Calculated change in volume per atom and distance to the site's neighbours of point defects in crystals that contain sulfur

For 15 point defects in crystals that contain sulfur, the change in volume per atom and distance to the site's neighbours given in the table were obtained from SevenNet-0+D3(BJ) calculations performed with SevenNet.

| crystal | crystal structure | defect | change in volume (%) | mean distance to neighbours (Å) |
|---|---|---|---|---|
| CuInS2 | I-42d | Fe-doped, cell of 32 atoms | -2.438 | 2.2651 |
| Hf3SeS5 | P3m1 | V-doped, cell of 36 atoms | -1.758 | 2.4269 |
| Ga4Se3S | P3m1 | Fe-doped, +2% biaxial strain in the (0001) plane, cell of 32 atoms | -1.280 | 2.3308 |
| SnS2 | CdI2 type | Ga-doped, cell of 27 atoms | -1.139 | 2.4970 |
| WMo3S8 | P-6m2 | 16.7% Re | -1.018 | 2.4020 |
| SnSeS | P3m1 | 12.5% Sb | -0.391 | 2.7271 |
| WMoSe2S2 | P3m1 | 8.33% Cl | -0.314 | 2.5478 |
| W4TeS7 | P3m1 | P-doped, cell of 36 atoms | -0.284 | 2.4425 |
| ZrHfTi2S8 | P2/m | 12.5% Cl | 0.018 | 2.5788 |
| ZrSn3S8 | R-3m | 3.12% Sb | 0.628 | 2.9426 |
| Al4Se3S | P3m1 | 11.1% As | 0.687 | 2.3890 |
| W2SeS3 | Pmn2_1 | Bi-doped, cell of 24 atoms | 1.277 | 2.7301 |
| WMo3SeS7 | P3m1 | I-doped, cell of 48 atoms | 1.928 | 2.7447 |
| WMoS4 | P-6m2 | In-doped, cell of 24 atoms | 5.704 | 2.5108 |
| Rb2S | antifluorite | 25% I | 8.727 | 3.6279 |

A larger distance to the site's neighbours is mostly found in crystals whose change in volume per atom is also larger. This trend does not hold for every pair, however. Of Al4Se3S with 11.1% As and SnSeS with 12.5% Sb, Al4Se3S with 11.1% As has the larger change in volume per atom (0.687 % against -0.391 %), yet its distance to the site's neighbours (2.3890 Å) is smaller than that of SnSeS with 12.5% Sb (2.7271 Å). The largest distance to the site's neighbours in the table is found for Rb2S with 25% I, at 3.6279 Å, and the smallest for Fe-doped CuInS2, at 2.2651 Å.